Calculated substitution energy and change in volume per atom of point defects in crystals that contain aluminium

Below are substitution energy and change in volume per atom of 11 point defects in crystals that contain aluminium, calculated with PET-OMat-S+D3(BJ) using UPET.

| crystal | crystal structure | defect | substitution energy (eV) | change in volume (%) |
|---|---|---|---|---|
| YAl2N3 | P-3m1 | Zr-doped, cell of 24 atoms | -1.1 | 3.659 |
| GaAl3N4 | P-43m | Si-doped, cell of 32 atoms | 0.6 | -1.365 |
| ScAlSe3 | P3m1 | Pb-doped, cell of 35 atoms | 1.8 | 3.170 |
| AlGa5As3P3 | Cm | Ge-doped, cell of 36 atoms | 1.1 | 0.216 |
| Al2TeSe | P3m1 | Cd-doped, cell of 32 atoms | 0.6 | 0.648 |
| AlGa3P4 | P-43m | Fe-doped, cell of 32 atoms | 1.9 | -0.731 |
| AlGaSbAs | Pmm2 | Zn-doped, cell of 32 atoms | 0.4 | -0.341 |
| Al3As2P | I-4m2 | Zn-doped, cell of 30 atoms | 1.0 | 0.025 |
| Al2AsP | R3m | Ge-doped, +0.5% biaxial strain in the (0001) plane, cell of 28 atoms | 1.2 | -0.007 |
| AlGaAg2Te4 | I-4 | Si-doped, cell of 32 atoms | 1.6 | -0.241 |
| Al6GaP7 | Cm | Ti-doped, cell of 42 atoms | 0.9 | 0.319 |

At the top of the range in change in volume per atom stands Zr-doped YAl2N3 with 3.659 %. At the bottom stands Si-doped GaAl3N4 with -1.365 %. The substitution energy and the change in volume per atom of these crystals vary independently, as far as the table shows. The mean change in volume per atom is -0.357 % among the 6 crystals that contain gallium and 1.499 % among the others. Defect energies here are for neutral defects, with atoms exchanged with the pure elements.